Each row gives the calculated electron affinity, ionisation energy and minimum direct gap for one of 10 films that contain aluminium. The calculations used r2SCAN, run in VASP. Prior to the calculations, each structure was relaxed using PBE.

```json
[
  {"crystal": "Al2GaP3(010)", "crystal structure": "Imm2", "film": "5.8 Å", "electron affinity (eV)": 4.9, "ionisation energy (eV)": 5.8, "minimum direct gap (eV)": 1.0},
  {"crystal": "GaAlSb2(11-20)", "crystal structure": "P3m1", "film": "6.6 Å", "electron affinity (eV)": 4.5, "ionisation energy (eV)": 5.2, "minimum direct gap (eV)": 1.1},
  {"crystal": "Al3Sb2P(100)", "crystal structure": "I-4m2", "film": "10.6 Å", "electron affinity (eV)": 4.4, "ionisation energy (eV)": 5.1, "minimum direct gap (eV)": 1.1},
  {"crystal": "AlP(110)", "crystal structure": "zinc blende", "film": "7.8 Å", "electron affinity (eV)": 4.3, "ionisation energy (eV)": 6.1, "minimum direct gap (eV)": 2.1},
  {"crystal": "AlGaSbP(11-20)", "crystal structure": "R3m", "film": "8.3 Å", "electron affinity (eV)": 4.1, "ionisation energy (eV)": 5.2, "minimum direct gap (eV)": 1.4},
  {"crystal": "Al4InSb5(11-20)", "crystal structure": "R3m", "film": "8.9 Å", "electron affinity (eV)": 4.0, "ionisation energy (eV)": 5.0, "minimum direct gap (eV)": 1.5},
  {"crystal": "AlIn4As4P(11-20)", "crystal structure": "R3m", "film": "8.6 Å", "electron affinity (eV)": 4.0, "ionisation energy (eV)": 5.3, "minimum direct gap (eV)": 1.4},
  {"crystal": "Sc3AlN4(11-20)", "crystal structure": "R-3m", "film": "6.3 Å", "electron affinity (eV)": 2.3, "ionisation energy (eV)": 3.8, "minimum direct gap (eV)": 1.9},
  {"crystal": "Sc2AlN3(001)", "crystal structure": "I4/mmm", "film": "6.5 Å", "electron affinity (eV)": 1.9, "ionisation energy (eV)": 3.1, "minimum direct gap (eV)": 1.2},
  {"crystal": "Al2O3(0001)", "crystal structure": "R-3c", "film": "8.8 Å", "electron affinity (eV)": 1.4, "ionisation energy (eV)": 6.9, "minimum direct gap (eV)": 5.5}
]
```

The minimum direct gap ranges from 1.0 eV for Al2GaP3(010) to 5.5 eV for Al2O3(0001). A larger electron affinity generally goes with a smaller minimum direct gap. The trend does not hold for AlP(110) against Sc2AlN3(001). Although AlP(110) has a larger electron affinity, 4.3 eV compared with 1.9 eV, its minimum direct gap of 2.1 eV is larger than the 1.2 eV of Sc2AlN3(001).